# Computed maximum gap near the Fermi level, maximum shift of a host atom, defect formation energy and outward shift of the neighbours for point defects in crystals that contain tin

Here we have 8 point defects in crystals that contain tin, and for each one the table lists the maximum gap near the Fermi level, maximum shift of a host atom, defect formation energy and outward shift of the neighbours, all calculated with PBE in the unnamed plane-wave code.

| crystal | crystal structure | defect | max. gap near the Fermi level (eV) | max. shift of a host atom (Å) | defect formation energy (eV) | mean outward shift of neighbours (Å) |
|---|---|---|---|---|---|---|
| Si2GeSnO8 | Cmmm | Si vacancy, cell of 23 atoms | 2.3 | 0.3 | 12.877 | 0.17 |
| Zn2GeSnO6 | R3 | Ge-on-Zn antisite (site 2 of 2), cell of 40 atoms | 0.8 | 0.1 | 2.027 | 0.13 |
| MgCdSn2O6 | R3 | Cd-on-Mg antisite, cell of 40 atoms | 1.5 | 0.2 | 3.481 | 0.11 |
| Sn2SeS3 | – | S-on-Se antisite, sheet, cell of 36 atoms | 1.3 | 0.0 | -0.096 | 0.00 |
| Si3Ge2SnN8 | Pm | Ge vacancy (site 1 of 2), cell of 27 atoms | 1.4 | 0.2 | 8.159 | -0.08 |
| SiGeSn2O8 | Cmm2 | Si-on-Sn antisite (site 2 of 2), cell of 24 atoms | 1.0 | 0.2 | -1.760 | -0.17 |
| Si4SnC5 | P3m1 | Si-on-Sn antisite, cell of 40 atoms | 1.0 | 0.2 | -3.162 | -0.19 |
| SnO2 | P4_2/nmc | O vacancy, cell of 23 atoms | 1.1 | 0.2 | 0.549 | -0.24 |

On the whole, defect formation energy and maximum gap near the Fermi level go up together, in the sense that crystals whose defect formation energy is higher mostly have a larger maximum gap near the Fermi level. Not every pair fits. With 2.027 eV, the Ge-on-Zn antisite in Zn2GeSnO6 has a higher defect formation energy than the S-on-Se antisite in Sn2SeS3 (-0.096 eV), and still its maximum gap near the Fermi level of 0.8 eV is smaller than that of the S-on-Se antisite in Sn2SeS3, 1.3 eV. Nothing in the table has a maximum gap near the Fermi level above that of the Si vacancy in Si2GeSnO8, 2.3 eV, or below that of the Ge-on-Zn antisite in Zn2GeSnO6, 0.8 eV.